Recorded below are the distance to the site's neighbours, density of states near the Fermi level and change in volume per atom of 11 point defects in crystals that contain gallium. Every value was calculated with PBE using VASP.

| crystal | crystal structure | defect | mean distance to neighbours (Å) | DOS within 0.4 eV of the Fermi level (states/eV per atom) | change in volume (%) |
|---|---|---|---|---|---|
| Al5Ga2 | R-3m | 20% Pb | 3.25 | 0.429 | 17.82 |
| GaInSb2 | R3m | 25% Pb | 3.01 | 0.205 | 5.05 |
| GaSb | I-4m2 | 12.5% Sn | 3.09 | 0.432 | 2.81 |
| Ta3Ga2 | P4/mbm | Pb-doped, cell of 30 atoms | 2.81 | 0.360 | 2.10 |
| AlGaAsN | Pmc2_1 | 12.5% O | 2.09 | 0.090 | 0.89 |
| GaIn2Te3 | P-3m1 | Ge-doped, cell of 24 atoms | 3.02 | 0.442 | -0.11 |
| Ga2PN | P3m1 | C-doped, cell of 36 atoms | 2.05 | 0.102 | -0.34 |
| Ga2Pt | I4/mmm | 25% Zn, −0.8% biaxial strain in the (001) plane | 2.62 | 0.378 | -0.42 |
| GaInBi2 | R-3m | Ge-doped, cell of 28 atoms | 3.06 | 0.589 | -1.06 |
| Ga2SbP | P3m1 | Si-doped, cell of 36 atoms | 2.40 | 0.097 | -2.04 |
| Ga3InSb2As2 | R3m | 12.5% N | 2.20 | 0.122 | -3.26 |

Sorting the table by distance to the site's neighbours shows the density of states near the Fermi level increasing for the most part. The tendency fails for Al5Ga2 with 20% Pb relative to Ge-doped GaIn2Te3: the distance to the site's neighbours is larger for Al5Ga2 with 20% Pb (3.25 Å, as against 3.02 Å), whereas the density of states near the Fermi level is lower (0.429 states/eV per atom, as against 0.442 states/eV per atom). Of the crystals in the table, Ge-doped GaInBi2 has the highest density of states near the Fermi level, at 0.589 states/eV per atom, and AlGaAsN with 12.5% O the lowest, at 0.090 states/eV per atom. GaInSb2 with 25% Pb and Ge-doped GaIn2Te3 have almost the same distance to the site's neighbours (3.01 Å and 3.02 Å) but a clearly different density of states near the Fermi level (0.205 states/eV per atom and 0.442 states/eV per atom).